Crystals of space group P-4m2 compared by lattice parameter a, density and maximum zone-centre phonon frequency without LO shift

Below are calculated values of lattice parameter a, density and maximum zone-centre phonon frequency without LO shift for 7 crystals of space group P-4m2. The calculations used rVV10 in the unnamed code.

```
crystal  a (Å)  density (g/cm³)  max. phonon at Γ, no LO shift (cm⁻¹)
Pb2SeO    4.90              8.5                                   157
SiGe3     4.04              4.4                                   376
ZnCoSe2   3.99              5.4                                   232
Pb2SO     4.75              8.1                                   230
CdCoSe2   4.33              5.6                                   192
CoCuSe2   3.82              5.9                                   238
Pb2TeO    5.10              8.4                                   131
```

Where the maximum zone-centre phonon frequency without LO shift is higher, the lattice parameter a is mostly smaller. SiGe3 has a higher maximum zone-centre phonon frequency without LO shift than ZnCoSe2, at 376 cm⁻¹ against 232 cm⁻¹. Yet its lattice parameter a is larger, at 4.04 Å against 3.99 Å. In the series Pb2SO 4.75 Å, Pb2SeO 4.90 Å, Pb2TeO 5.10 Å, one element moves down its group of the periodic table. The lattice parameter a rises at each step.